# Calculated minimum direct gap, electron affinity and ionisation energy of sheets that contain sulfur

For each of 7 sheets that contain sulfur, the table shows the minimum direct gap, electron affinity and ionisation energy. These are calculated values (rev-vdW-DF2, CP2K). All structures had been relaxed with r2SCAN+D3(BJ) before these calculations.

| crystal | form | minimum direct gap (eV) | electron affinity (eV) | ionisation energy (eV) |
|---|---|---|---|---|
| Hf4TiSnS12 | 2 layers | 0.497 | 6.1 | 6.598 |
| ZrHf3Se3S5 | single layer | 0.890 | 5.4 | 6.146 |
| HfSn3S8 | single layer | 0.909 | 6.2 | 7.129 |
| Ga3In3Se4S2 | 2 layers | 1.252 | 4.5 | 5.699 |
| MoSeS | single layer | 1.556 | 4.2 | 5.758 |
| GaInSeS | 3 layers | 1.728 | 4.2 | 5.523 |
| HfS2 | 2 layers | 2.051 | 5.3 | 6.584 |

- On the whole, the electron affinity drops as the minimum direct gap rises, though not in every case.
- HfS2 and MoSeS are an exception. HfS2 has a larger minimum direct gap than MoSeS (2.051 eV and 1.556 eV), but a larger electron affinity (5.3 eV and 4.2 eV).
- By minimum direct gap, HfS2 comes out on top with 2.051 eV and Hf4TiSnS12 at the bottom with 0.497 eV.